This table gathers outward shift of the neighbours and maximum shift of a host atom for 12 point defects in crystals that contain aluminium. All of them came from MEAM calculations run in LAMMPS 22 Jul 2025.

```
crystal  crystal structure                                                                defect  mean outward shift of neighbours (Å)  max. shift of a host atom (Å)
Al                     hcp                                          Al vacancy, cell of 47 atoms                                   0.0                           0.03
Al2Pt         antifluorite                                   Al-on-Pt antisite, cell of 24 atoms                                   0.0                           0.04
TiAlNi6             P4/mmm                                   Ti-on-Al antisite, cell of 32 atoms                                   0.0                           0.05
Ti3AlN4              P-43m                                           N vacancy, cell of 31 atoms                                   0.0                           0.15
Al9Co7               Pm-3m                            Co vacancy (site 2 of 3), cell of 31 atoms                                  -0.1                           0.08
Al3Pd2               P-3m1                                   Al-on-Pd antisite, cell of 30 atoms                                   0.0                           0.27
Al2Ni                P-3m1                                          Al vacancy, cell of 26 atoms                                   0.0                           0.09
AlN              rock salt  N vacancy, +0.8% biaxial strain in the (111) plane, cell of 31 atoms                                   0.1                           0.07
TiAl2                 Cmmm                     Ti-on-Al antisite (site 1 of 3), cell of 36 atoms                                   0.0                           0.01
Al3Pt2               P-3m1                                   Al-on-Pt antisite, cell of 30 atoms                                   0.0                           0.09
Al3Ni2               P-3m1                                          Ni vacancy, cell of 29 atoms                                   0.0                           0.02
AlPt             CsCl type                                   Al-on-Pt antisite, cell of 32 atoms                                   0.0                           0.04
```

At one end of the range was the Al-on-Pd antisite in Al3Pd2, with a maximum shift of a host atom of 0.27 Å. At the other was the Ti-on-Al antisite in TiAl2, with 0.01 Å. Knowing the maximum shift of a host atom of a crystal here said little about its outward shift of the neighbours.